# Crystals that contain tungsten: density, formation energy, volume per atom and maximum atomic spin moment

Here are 7 crystals that contain tungsten with their density, formation energy, volume per atom and maximum atomic spin moment. The values come from LDA calculations run in VASP 6.6.1.

| crystal | density (g/cm³) | formation energy (eV/atom) | volume per atom (Å³) | max. spin moment of an atom (μB) |
|---|---|---|---|---|
| FeW3 (R-3m) | 17.50 | 0.15 | 14.411 | 1.81 |
| Hf2WMoO8 (Cmmm) | 9.08 | -2.96 | 11.656 | 1.62 |
| Sr4Cr2WMoO12 (I4/mmm) | 6.68 | -2.88 | 11.511 | 2.08 |
| VWO5 (Amm2) | 6.14 | -2.51 | 12.164 | 0.50 |
| Ba4Cr2WMoO12 (I4/mmm) | 7.68 | -2.86 | 12.156 | 2.12 |
| Cr2WMoPb4O12 (I4/mmm) | 9.89 | -1.98 | 11.786 | 2.33 |
| Hf2VWO8 (Cmmm) | 8.76 | -3.14 | 11.364 | 1.86 |

- Of all the crystals listed, FeW3 has the largest volume per atom and Hf2VWO8 the smallest volume per atom: 14.411 Å³ and 11.364 Å³, respectively.
- Going up in formation energy, the volume per atom mostly goes up as well: a higher formation energy tends to come with a larger volume per atom.
- Sr4Cr2WMoO12 doesn't fit that tendency. Its formation energy is higher than that of Hf2WMoO8 (-2.88 eV/atom against -2.96 eV/atom), yet its volume per atom is smaller (11.511 Å³ against 11.656 Å³).
- The mean volume per atom is 11.777 Å³ among the 4 crystals that contain molybdenum and 12.646 Å³ among the remaining ones.